## Films with (010) faces that contain oxygen: calculated ionisation energy and minimum direct gap

The table lists the ionisation energy and minimum direct gap of 7 films with (010) faces that contain oxygen, calculated with r2SCAN in VASP. The crystal structures were relaxed beforehand with PBEsol.

```
crystal       crystal structure                    film  ionisation energy (eV)  minimum direct gap (eV)
Li2PdO2(010)               Immm                   7.6 Å                    4.17                     1.73
HfO2(010)                     –  8 Å, Hf at the surface                    3.82                     2.31
ZrHfSO3(010)                  –  10 Å, S at the surface                    7.27                     2.74
La3YO6(010)                  Cm                   5.8 Å                    3.97                     3.03
LaCO(010)                  C2/m                   5.9 Å                    4.44                     3.22
TiO2(010)                  Pbca                   4.6 Å                    8.47                     3.81
ZrHfO4(010)                  Pc                  15.1 Å                    7.38                     4.01
```

Crystals with a higher ionisation energy generally have a larger minimum direct gap as well, though not without exception. Li2PdO2(010) does not follow this pattern: its ionisation energy is higher than that of HfO2(010) (4.17 eV against 3.82 eV), yet its minimum direct gap is smaller (1.73 eV against 2.31 eV).